# Crystals of four elements: calculated minimum direct gaps

The minimum direct gaps reported here for 14 crystals of four elements are calculated values. I obtained them with rVV10, as implemented in VASP, and list them in the table. I obtained the mean atomic mass from the chemical formula alone, not from the calculations.

| crystal | structure | mean atomic mass (u) | minimum direct gap (eV) |
|---|---|---|---|
| SrTi2PbO6 | P4mm | 48.7 | 2.4 |
| InBiTe2Se | R3m | 131.6 | 0.5 |
| Ge4Sn4TeSe7 | Pm | 90.4 | 0.7 |
| Ca2NbBiO6 | Pmm2 | 47.8 | 1.9 |
| Pt2Sn2Se5S3 | Pm | 93.2 | 0.9 |
| In3GeSbS7 | P3m1 | 63.6 | 0.8 |
| Sr2NbBiO6 | Pmm2 | 57.3 | 2.1 |
| H4CSN2 | P2_12_12 | 9.5 | 3.5 |
| GeH9C3I | P2_1/m | 17.5 | 3.8 |
| ScGeSb3S7 | P3m1 | 58.9 | 0.7 |
| Ba2NbBiO6 | Pmm2 | 67.3 | 2.3 |
| Ge4NClF4 | Cm | 41.6 | 2.5 |
| W3MoSe2S6 | P3m1 | 83.1 | 0.9 |
| LaNbPb2O6 | Pmm2 | 74.2 | 1.9 |

I observe a general tendency for the minimum direct gap to be smaller in crystals whose mean atomic mass is higher, with some exceptions. The trend breaks down for Pt2Sn2Se5S3 relative to ScGeSb3S7. Its mean atomic mass is higher, at 93.2 u against 58.9 u, but its minimum direct gap is larger, at 0.9 eV against 0.7 eV.